Below are 16 crystals that contain yttrium with their Poisson's ratio, shear modulus and Debye temperature. All values come from SevenNet-l3i5 calculations run in SevenNet 0.13.0.

| crystal | Poisson's ratio | shear modulus (GPa) | elastic Debye temperature (K) |
|---|---|---|---|
| YScN2 (P4/mmm) | 0.23 | 116.6 | 669 |
| Y2Sc2InN5 (R3m) | 0.27 | 98.5 | 583 |
| Y4ZrHf3O14 (R-3m) | 0.27 | 90.3 | 508 |
| YSc2In2N5 (Imm2) | 0.27 | 89.9 | 539 |
| YScInN3 (Imm2) | 0.27 | 87.9 | 532 |
| Y4Zr3HfO14 (R-3m) | 0.28 | 86.2 | 538 |
| YGa2InO6 (Cm) | 0.29 | 51.9 | 429 |
| LuYTa2O8 (P2) | 0.25 | 46.8 | 338 |
| CeYCu4Si2Ge2 (P4mm) | 0.31 | 46.6 | 341 |
| Y3AlN4 (Pm) | 0.34 | 44.7 | 416 |
| YNiSb (half-Heusler) | 0.35 | 34.5 | 268 |
| YGaN2 (Pmc2_1) | 0.39 | 32.3 | 340 |
| Y2InCu (P4/mmm) | 0.35 | 22.2 | 221 |
| YAlGa (Cmcm) | 0.36 | 21.9 | 257 |
| YTaO4 (Pmn2_1) | 0.41 | 18.4 | 253 |
| Y3BiSe2O4 (Amm2) | 0.39 | 18.4 | 218 |

The Poisson's ratio mostly runs against the shear modulus. A crystal whose shear modulus is higher usually has a lower Poisson's ratio. Y2Sc2InN5 and LuYTa2O8 break the pattern. Y2Sc2InN5 has the higher shear modulus, 98.5 GPa to 46.8 GPa, but its Poisson's ratio is higher, 0.27 to 0.25. The 4 crystals that contain scandium have a mean Poisson's ratio of 0.26, the others one of 0.33.